# Results for electron affinity and band gap of films with (010) faces that contain oxygen

The following table gives the calculated electron affinity and band gap of 9 films with (010) faces that contain oxygen. The calculations were carried out with r2SCAN+rVV10 in VASP. Prior to these calculations, the structures had been relaxed with PBEsol.

```
crystal         crystal structure                    film  electron affinity (eV)  band gap (eV)
ZrHfO4(010)                P2_1/m                   7.1 Å                    2.11          4.007
Na2LiN3O6(010)               Imm2                  15.4 Å                    2.78          2.560
Li2AlGaO4(010)               C2/m                   5.7 Å                    2.83          3.627
ScTaO4(010)                  P2/c                  11.4 Å                    2.88          4.472
LiHC2O2(010)                  P-1                   9.4 Å                    3.23          3.399
Ta2O5(010)                   Cmmm                  19.5 Å                    4.56          1.319
SiGeO4(010)                  Cmmm                   9.2 Å                    5.32          2.570
V2O5(010)                       –  12 Å, O at the surface                    5.45          1.508
V2SO4(010)                      –  12 Å, S at the surface                    5.67          1.296
```

A tendency is seen for the electron affinity to decrease as the band gap increases: crystals with a larger band gap mostly show a smaller electron affinity. Comparison of ScTaO4(010) with Na2LiN3O6(010) shows a departure from this pattern. The band gap of ScTaO4(010) is larger (4.472 eV compared with 2.560 eV), whereas its electron affinity is larger (2.88 eV compared with 2.78 eV). The mean electron affinity is 2.95 eV among the 3 crystals that contain lithium and 4.33 eV among the remaining ones.